The following maximum atomic spin moment, defect formation energy and gap between filled and empty levels of 13 point defects in crystals that contain chlorine were calculated with CP2K at the PBE level.

```
crystal      crystal structure                                                                  defect  max. spin moment of an atom (μB)  defect formation energy (eV)  gap between filled and empty levels (eV)
Na4BrCl3                  Immm  Br vacancy, −0.75% biaxial strain in the (100) plane, cell of 31 atoms                             0.219                          4.10                                     0.000
KCl                       Immm      K vacancy, −1% biaxial strain in the (110) plane, cell of 31 atoms                             0.124                          1.09                                     0.000
CdSnCl6                      –                                     Sn vacancy, sheet, cell of 31 atoms                             0.340                          8.05                                     0.000
Cs3Sb2Cl9                 P321                                            Sb vacancy, cell of 27 atoms                             0.488                          4.69                                     0.084
CsK3Cl4                  Pm-3m                              Cl vacancy (next to 6 K), cell of 31 atoms                             0.175                          4.52                                     0.101
LiPdClO6                  P312                                        H interstitial, cell of 28 atoms                             0.204                         −1.37                                     0.138
NaLiBrCl                   R3m                                            Br vacancy, cell of 27 atoms                             0.288                          4.13                                     0.189
Y4AsClO4                  P2/m                               Y vacancy (site 2 of 2), cell of 29 atoms                             0.432                          6.08                                     0.342
BaCl2                     Pnma                             Cl vacancy (12-fold site), cell of 23 atoms                             0.278                          0.42                                     0.393
LaCl3                   P6_3/m                                            Cl vacancy, cell of 23 atoms                             0.388                          0.61                                     0.432
KSn2Cl5                 I4/mcm                              Cl vacancy (1-fold site), cell of 31 atoms                             0.688                          2.81                                     0.538
K2NaCl3                  P-3m1                                        H interstitial, cell of 25 atoms                             0.679                          2.58                                     2.357
Na4Li2MnCl8             I4/mmm                                     Na-on-Li antisite, cell of 30 atoms                             4.826                         −0.12                                     2.669
```

The maximum atomic spin moment of the Na-on-Li antisite in Na4Li2MnCl8, 4.826 μB, is the largest maximum atomic spin moment listed, while that of the K vacancy in KCl, 0.124 μB, is the smallest maximum atomic spin moment. A larger gap between filled and empty levels generally goes with a larger maximum atomic spin moment across these crystals. Compare the Cl vacancy in BaCl2 with the Sb vacancy in Cs3Sb2Cl9: the gap between filled and empty levels is 0.393 eV against 0.084 eV, while the maximum atomic spin moment is 0.278 μB against 0.488 μB, so the maximum atomic spin moment of the Cl vacancy in BaCl2 is smaller despite its larger gap between filled and empty levels.

The defects are neutral, and their energies are for atoms exchanged with the pure elements.